The table below lists the formation energy and volume per atom of 16 crystals of space group Pm that contain phosphorus, all calculated with PBE in SIESTA 5.4.2.

| crystal | formation energy (eV/atom) | volume per atom (Å³) |
|---|---|---|
| Ta2NbMoP4 | -0.7941 | 15.919 |
| Al5Ga2InAs6P2 | -0.4543 | 23.910 |
| Al2Ga6Sb2AsP5 | -0.3307 | 23.818 |
| Ta2VMoP4 | -0.7595 | 15.279 |
| AlGaIn2As3P | -0.3392 | 26.130 |
| Ta2WMoP4 | -0.6564 | 15.500 |
| AlIn3As2P2 | -0.3143 | 26.586 |
| Si5GeP8 | 0.0353 | 20.829 |
| Al3GaAs3P | -0.4958 | 23.248 |
| AlGa3SbAs2P | -0.3222 | 24.981 |
| Rb2Cd8As5P | -0.2538 | 27.802 |
| Al2Ga2Sb3P | -0.1963 | 28.046 |
| Ta2Nb2AsP3 | -0.8830 | 16.441 |
| In8Sb3P5 | -0.1416 | 30.326 |
| In4Sb2AsP | -0.1586 | 32.297 |
| Al4SbAs2P | -0.4160 | 24.732 |

The largest volume per atom belongs to In4Sb2AsP (32.297 Å³), the smallest to Ta2VMoP4 (15.279 Å³). As a rule, though with exceptions, the formation energy is higher where the volume per atom is larger. This does not hold for AlGaIn2As3P and Si5GeP8, though: the volume per atom of AlGaIn2As3P is larger (26.130 Å³ compared with 20.829 Å³), yet its formation energy is lower than that of Si5GeP8 (-0.3392 eV/atom compared with 0.0353 eV/atom). The 4 crystals that contain tantalum have a mean volume per atom of 15.785 Å³, the others one of 26.059 Å³.